# Band gap and effective electron mass for crystals of four elements

Calculated values of band gap and effective electron mass are reported here for 16 crystals of four elements. They were obtained with VASP 6.6.1 at the MGGAC level. The crystal structures had previously been relaxed with r2SCAN. The mean atomic mass requires no calculation, being determined by the composition of each crystal.

```
crystal	structure	band gap (eV)	electron mass (mₑ)	mean atomic mass (u)
Zn2AlAgS4	I-42m	2.95	0.25	49
Al2Ag2SeS3	C2	2.81	0.26	56
ZnAlAsS	R3m	2.49	0.24	50
HfZn2SiO6	R3	4.43	0.38	43
Zn2Si2SbAs3	C2	1.56	0.27	67
Zn2SiSnO6	R3	3.22	0.28	37
Al2Au2SeS3	C2	2.52	0.50	78
ZnSiSbAs	I2_12_12_1	1.25	0.21	73
Zn2AlAgSe4	I-42m	2.41	0.19	73
La2ZrPbO6	R32	2.10	1.60	67
Hg2Pb2TeSe3	Fmm2	0.77	0.26	148
ZnAg2SiS4	Pmn2_1	2.34	0.26	55
Al2GaPN2	Cm	0.80	0.34	30
Na2Al2SeS3	C2	4.83	0.39	34
Sc2AlInN4	P3m1	2.34	0.29	36
HfSnPb2O6	P4/mmm	3.01	0.29	81
```

No clear relation between the mean atomic mass and the effective electron mass is apparent in this table. Of the crystals listed, 3 contain lead. Their effective electron mass averages 0.72 mₑ, whereas the remaining crystals average 0.30 mₑ. Whether each of these crystals can actually be prepared is not addressed by the calculations, and several exist only as theoretical structures.